### Maximum atomic spin moment and maximum gap near the Fermi level for a set of point defects in crystals that contain titanium

This table lists the maximum atomic spin moment and maximum gap near the Fermi level of 16 point defects in crystals that contain titanium. All values were calculated with PBEsol in GPAW 26.7.0.

| crystal | crystal structure | defect | max. spin moment of an atom (μB) | max. gap near the Fermi level (eV) |
|---|---|---|---|---|
| TiO2 | I4_1/amd | In-doped, +2.4% biaxial strain in the (001) plane, cell of 24 atoms | 0.05 | 3.5 |
| TiSiC2 | P3m1 | N-doped, −1.5% biaxial strain in the (0001) plane, cell of 32 atoms | 0.10 | 0.9 |
| TiWO5 | Cc | Ta-doped, cell of 28 atoms | 0.13 | 1.9 |
| TiZnO3 | C2/m | In-doped, cell of 30 atoms | 0.15 | 3.1 |
| HfTi3O8 | Cm | Bi-doped, cell of 36 atoms | 0.17 | 1.3 |
| RbKTiCl6 | F-43m | Sb-doped, cell of 36 atoms | 0.19 | 1.3 |
| Mg2TiO4 | Imma | Mg-on-Ti antisite, cell of 28 atoms | 0.19 | 2.5 |
| CaTiSiO5 | C2/c | Sc-doped, cell of 32 atoms | 0.21 | 3.2 |
| Ti2SnO6 | C2 | H interstitial, cell of 37 atoms | 0.24 | 2.2 |
| BaTiO3 | P4mm | Ti vacancy, cell of 29 atoms | 0.25 | 2.5 |
| TiSi3O8 | Immm | F-doped, cell of 36 atoms | 0.28 | 1.9 |
| Ti3SiO8 | P-4m2 | As-doped, cell of 24 atoms | 0.29 | 1.3 |
| BaSrTi2O6 | Cm | Ti vacancy (site 1 of 2), cell of 29 atoms | 0.42 | 1.7 |
| TiSiO4 | F-43m | Ti vacancy, cell of 23 atoms | 0.48 | 2.9 |
| SrLiTiH6 | F-43m | Li vacancy, cell of 35 atoms | 0.50 | 1.2 |
| Mg4TiSiO8 | P3m1 | 4.17% F | 0.53 | 4.4 |

Mg4TiSiO8 with 4.17% F has the largest maximum gap near the Fermi level in the table, at 4.4 eV. The smallest maximum gap near the Fermi level belongs to N-doped TiSiC2, at 0.9 eV. Sorting by maximum gap near the Fermi level does not put the crystals in any recognisable order of maximum atomic spin moment. The 13 crystals that contain oxygen have a mean maximum gap near the Fermi level of 2.5 eV. The others have a mean of 1.1 eV.